# Calculated transverse speed of sound, static permittivity and longitudinal speed of sound of crystals that contain caesium

The table lists the transverse speed of sound, static permittivity and longitudinal speed of sound of 15 crystals that contain caesium, calculated with PBE in VASP 6.6.1.

\begin{tabular}{lrrrr}
\hline
crystal & structure & transverse speed of sound (km/s) & static relative permittivity & longitudinal speed of sound (km/s) \\
\hline
CsKI2 & P-3m1 & 1.15 & 6 & 2.130 \\
CsRbPtCl6 & F-43m & 1.20 & 7 & 2.150 \\
CsRbGeF6 & F-43m & 1.29 & 7 & 2.502 \\
CsKICl & R3m & 1.35 & 6 & 2.453 \\
CsRbHfF6 & P3m1 & 1.35 & 11 & 2.581 \\
CsRbNa2H4O4 & Cm & 1.35 & 9 & 2.541 \\
CsSbH2O4 & P2\_1 & 1.36 & 7 & 2.593 \\
CsKGaAgF6 & F-43m & 1.46 & 18 & 3.552 \\
CsK3Br4 & Im-3m & 1.47 & 15 & 2.707 \\
CsNaF2 & R-3m & 1.69 & 11 & 3.279 \\
CsK3Cl4 & Pm-3m & 1.87 & 8 & 3.361 \\
CsLiCrO4 & F-43m & 2.04 & 8 & 4.096 \\
CsRbCd2F6 & Fm-3m & 2.18 & 13 & 4.152 \\
Cs2TaNbO6 & Pmm2 & 2.29 & 28 & 4.289 \\
CsLi6BiO6 & R-3m & 3.22 & 10 & 5.458 \\
\hline
\end{tabular}

Where the static permittivity is higher, the longitudinal speed of sound is mostly higher too. Contrary to this tendency, the longitudinal speed of sound of CsRbHfF6 (2.581 km/s) is lower than that of CsK3Cl4 (3.361 km/s), even though the static permittivity of CsRbHfF6 (11) is higher than that of CsK3Cl4 (8). The tendency is also not followed by CsKGaAgF6 relative to CsLi6BiO6: with a higher static permittivity (18 as opposed to 10), CsKGaAgF6 has a lower longitudinal speed of sound (3.552 km/s as opposed to 5.458 km/s).